Shear modulus and mean nearest-neighbour distance for crystals of two elements: calculated values

Listed below are 16 crystals of two elements with their shear modulus and mean nearest-neighbour distance. All values were calculated with MACE-MPA-0 in MACE 0.3.16.

```
crystal               shear modulus (GPa)  mean nearest-neighbour distance (Å)
MnB2 (P6/mmm)                       169.8                                 1.88
CrC (rock salt)                     124.4                                 2.01
SnO2 (Pbca)                          70.0                                 2.07
ZrO2 (Pbca)                          61.2                                 2.08
ZnP2 (Pna2_1)                        32.4                                 2.25
SiGe (P-3m1)                         44.8                                 2.40
Fe3Si (Cu3Au type)                   58.0                                 2.52
PtSi (rock salt)                     29.7                                 2.52
CoCu3 (Cu3Au type)                   56.5                                 2.55
FeCu7 (Fm-3m)                        45.3                                 2.58
ThC (rock salt)                      64.7                                 2.67
Al3Cu (Cu3Au type)                   22.3                                 2.77
Li2Te (antifluorite)                 20.8                                 2.82
AuPt (P4/mmm)                        39.1                                 2.86
LaGe3 (Cu3Au type)                   34.0                                 3.15
LuMg2 (cubic Laves)                  24.8                                 3.16
```

The largest mean nearest-neighbour distance in the table is found for LuMg2 (3.16 Å), and the smallest for MnB2 (1.88 Å). The mean nearest-neighbour distance and the shear modulus broadly run in opposite directions: the crystals with a larger mean nearest-neighbour distance mostly have a lower shear modulus. Against this tendency, ThC has a larger mean nearest-neighbour distance than ZnP2 (2.67 Å against 2.25 Å) and still a higher shear modulus (64.7 GPa against 32.4 GPa). AuPt and PtSi also depart from the tendency. Of the two, the larger mean nearest-neighbour distance belongs to AuPt (2.86 Å versus 2.52 Å), whereas the shear modulus of AuPt, 39.1 GPa, is higher than the 29.7 GPa of PtSi.